### Calculated defect formation energy, maximum shift of a host atom and gap between filled and empty levels for oxygen vacancies

This table holds calculated values of the defect formation energy, maximum shift of a host atom and gap between filled and empty levels for 6 oxygen vacancies. The calculations were done in VASP at the r2SCAN level.

```
crystal    crystal structure                                                     defect  defect formation energy (eV)  max. shift of a host atom (Å)  gap between filled and empty levels (eV)
NaLaW2O8                 I-4                  O vacancy (site 1 of 2), cell of 23 atoms                         5.670                            0.2                                     1.688
Ba2CdWO6               Fm-3m                                O vacancy, cell of 29 atoms                         4.640                            0.7                                     1.327
Al2O3                   R-3c                                O vacancy, cell of 39 atoms                         1.941                            0.1                                     4.780
SiGe2SnO8                 P2  O vacancy (next to 1 Ge, 1 Si and 1 Sn), cell of 23 atoms                         4.452                            0.5                                     2.412
Ti3GeO8                   Cm                  O vacancy (site 6 of 8), cell of 35 atoms                         5.449                            0.3                                     0.000
HfTiO4                P2_1/m        O vacancy (next to 2 Hf and 1 Ti), cell of 23 atoms                         6.054                            0.1                                     0.864
```

Among these crystals, the O vacancy in HfTiO4 has the highest defect formation energy, at 6.054 eV, and the O vacancy in Al2O3 the lowest defect formation energy, at 1.941 eV. Crystals with a higher defect formation energy mostly have a smaller gap between filled and empty levels, although this is a tendency rather than a strict rule. An exception appears with the O vacancy in NaLaW2O8 and the O vacancy in Ba2CdWO6. The gap between filled and empty levels of the O vacancy in NaLaW2O8 is larger (1.688 eV, against 1.327 eV for the O vacancy in Ba2CdWO6), even though the O vacancy in NaLaW2O8 has the higher defect formation energy (5.670 eV, against 4.640 eV). Here the defects carry no charge, and any atom added or removed is exchanged with its pure element.